### Crystals that contain aluminium and their calculated volume per atom, elastic constant C12, elastic constant C44 and elastic constant C11

The table below gives volume per atom, elastic constant C12, elastic constant C44 and elastic constant C11 for 11 crystals that contain aluminium. All values were obtained from PBEsol calculations carried out in VASP.

```json
[
  {"crystal": "Sc3AlPb", "structure": "Pm-3m", "volume per atom (Å³)": 25.86, "C12 (GPa)": 2, "C44 (GPa)": 16, "C11 (GPa)": 145},
  {"crystal": "Al4GaAs3P2", "structure": "I-4m2", "volume per atom (Å³)": 21.84, "C12 (GPa)": 31, "C44 (GPa)": 55, "C11 (GPa)": 143},
  {"crystal": "AlGa3Bi4", "structure": "P-43m", "volume per atom (Å³)": 31.82, "C12 (GPa)": 33, "C44 (GPa)": 27, "C11 (GPa)": 62},
  {"crystal": "Sc2AlCo", "structure": "P4/mmm", "volume per atom (Å³)": 16.87, "C12 (GPa)": 63, "C44 (GPa)": 69, "C11 (GPa)": 163},
  {"crystal": "TaAl5", "structure": "P6_322", "volume per atom (Å³)": 15.99, "C12 (GPa)": 65, "C44 (GPa)": 80, "C11 (GPa)": 186},
  {"crystal": "Ti3Al2Mo", "structure": "P-3m1", "volume per atom (Å³)": 15.62, "C12 (GPa)": 113, "C44 (GPa)": 67, "C11 (GPa)": 257},
  {"crystal": "ScAlO3", "structure": "cubic perovskite", "volume per atom (Å³)": 9.42, "C12 (GPa)": 114, "C44 (GPa)": 130, "C11 (GPa)": 422},
  {"crystal": "Y3AlO6", "structure": "R3", "volume per atom (Å³)": 12.46, "C12 (GPa)": 148, "C44 (GPa)": 75, "C11 (GPa)": 296},
  {"crystal": "TiAlN2", "structure": "I-42d", "volume per atom (Å³)": 11.22, "C12 (GPa)": 161, "C44 (GPa)": 104, "C11 (GPa)": 282},
  {"crystal": "AlCo2Ru", "structure": "Heusler", "volume per atom (Å³)": 12.02, "C12 (GPa)": 190, "C44 (GPa)": 141, "C11 (GPa)": 270},
  {"crystal": "AlNi2Mo", "structure": "Heusler", "volume per atom (Å³)": 12.46, "C12 (GPa)": 208, "C44 (GPa)": 109, "C11 (GPa)": 234}
]
```

A higher elastic constant C11 is mostly accompanied by a smaller volume per atom in this set, though not in every case. Compared with AlCo2Ru, Y3AlO6 has a higher elastic constant C11 (296 GPa versus 270 GPa) but a volume per atom that is larger (12.46 Å³ versus 12.02 Å³), contrary to the general tendency. Among these crystals, AlGa3Bi4 has the largest volume per atom, 31.82 Å³, and ScAlO3 the smallest, 9.42 Å³.